Here 6 crystals that contain gallium are listed with maximum zone-centre phonon frequency without LO shift, estimated Vickers hardness and minimum direct gap. These values were calculated in GPAW with WC.

| crystal | structure | max. phonon at Γ, no LO shift (cm⁻¹) | estimated Vickers hardness (GPa) | minimum direct gap (eV) |
|---|---|---|---|---|
| GaAs | wurtzite | 268 | 6.18 | 0.3 |
| GaAlSb2 | P-4m2 | 324 | 4.54 | 0.5 |
| Ga5As4P | I-4 | 355 | 6.54 | 0.6 |
| AlGaB2As4 | P-42m | 605 | 9.51 | 0.6 |
| GaBP2 | P-4m2 | 670 | 12.10 | 0.6 |
| GaP | wurtzite | 370 | 7.49 | 1.3 |

Where the maximum zone-centre phonon frequency without LO shift is higher, the estimated Vickers hardness is usually higher too. The tendency fails for GaAlSb2 and GaAs. The maximum zone-centre phonon frequency without LO shift is 324 cm⁻¹ for GaAlSb2 and 268 cm⁻¹ for GaAs. The estimated Vickers hardness is 4.54 GPa for GaAlSb2 and 6.18 GPa for GaAs, so that of GaAlSb2 is lower. At 12.10 GPa, GaBP2 has the highest estimated Vickers hardness in the table. At the other end stands GaAlSb2, with 4.54 GPa.